## Films that contain phosphorus and their density of states near the Fermi level and work function

The table holds calculated density of states near the Fermi level and work function. It covers 6 films that contain phosphorus. The calculations used r2SCAN in GPAW 26.7.0. A relaxation with PBEsol preceded these calculations.

| crystal | crystal structure | film | DOS within 0.2 eV of the Fermi level (states/eV per atom) | work function (eV) |
|---|---|---|---|---|
| TaNbAsP(010) | Imm2 | 5.1 Å | 0.86 | 4.537 |
| InP(001) | rock salt | 16.4 Å | 0.51 | 4.707 |
| CrP2(100) | – | 7 Å, Cr at the surface | 0.48 | 4.714 |
| AlBPN(010) | Cm | 4.6 Å | 0.30 | 4.353 |
| HfCu2P2(0001) | P-3m1 | 18.2 Å | 0.13 | 4.440 |
| YP(001) | rock salt | 22.4 Å | 0.06 | 4.149 |

- Of all entries, CrP2(100) has the largest work function: 4.714 eV. At the other end is YP(001), with 4.149 eV.
- As a rule, the density of states near the Fermi level is higher where the work function is larger. The rule is not strict.
- Compare CrP2(100) and TaNbAsP(010). The work function of CrP2(100) is larger: 4.714 eV against 4.537 eV. But its density of states near the Fermi level is lower: 0.48 states/eV per atom against 0.86 states/eV per atom.